The band gap and effective electron mass tabulated here were calculated for 9 crystals that contain fluorine. The calculations used LDA and were run in Elk. Structural relaxation was carried out separately, with PBEsol, before the present calculations were run. Of the quantities tabulated, only the mean atomic mass is obtained from the formula rather than calculated.

| crystal | structure | band gap (eV) | electron mass (mₑ) | mean atomic mass (u) |
|---|---|---|---|---|
| AlF3 | ReO3 type | 7.380 | 0.552 | 20.99 |
| InF3 | ReO3 type | 3.590 | 0.398 | 42.95 |
| CsSrF3 | cubic perovskite | 6.108 | 0.449 | 55.50 |
| RbBr2F | P4/mmm | 1.338 | 0.350 | 66.07 |
| HfNF | half-Heusler | 3.789 | 1.030 | 70.50 |
| CsPbF3 | cubic perovskite | 2.553 | 0.408 | 79.42 |
| YF3 | ReO3 type | 7.056 | 0.651 | 36.48 |
| LiF | rock salt | 8.952 | 0.912 | 12.97 |
| CaF2 | fluorite | 7.054 | 0.545 | 26.02 |

The largest effective electron mass in the table belongs to HfNF (1.030 mₑ). The smallest effective electron mass belongs to RbBr2F (0.350 mₑ). On balance, a larger band gap goes with a larger effective electron mass in this set. An exception is AlF3 compared with HfNF: although the band gap of AlF3 is larger (7.380 eV against 3.789 eV), its effective electron mass is smaller (0.552 mₑ against 1.030 mₑ).